# The band gap and bulk modulus of crystals that contain tin compared

The band gap and bulk modulus of 9 crystals that contain tin were calculated with PBE in VASP 6.6.1, and the results are collected in the following table.

| crystal | structure | band gap (eV) | bulk modulus (GPa) |
|---|---|---|---|
| SiGeSn2 | R3m | 0.000 | 50.2 |
| LiLaSn2O6 | Fm-3m | 1.401 | 153.2 |
| HfGe2SnO8 | C222 | 1.842 | 159.2 |
| MgAuSn | half-Heusler | 0.000 | 67.5 |
| Cd4SiSnO8 | F-43m | 0.429 | 131.4 |
| SnTeO4 | Cmmm | 0.572 | 155.5 |
| GeSnS2 | Cm | 0.275 | 35.1 |
| SrSn3 | Cu3Au type | 0.000 | 40.4 |
| SnPbTeS | P4/mmm | 0.000 | 43.8 |

The band gap and the bulk modulus tend to rise together: where the band gap is larger, the bulk modulus is usually higher too. GeSnS2 and SiGeSn2 go against this tendency. GeSnS2 has the larger band gap (0.275 eV against 0.000 eV), yet its bulk modulus is lower: 35.1 GPa against 50.2 GPa. For the 4 crystals that contain oxygen, the band gap averages 1.061 eV, whereas the remaining crystals have a mean of 0.055 eV. Band gaps calculated with PBE are usually smaller than measured ones.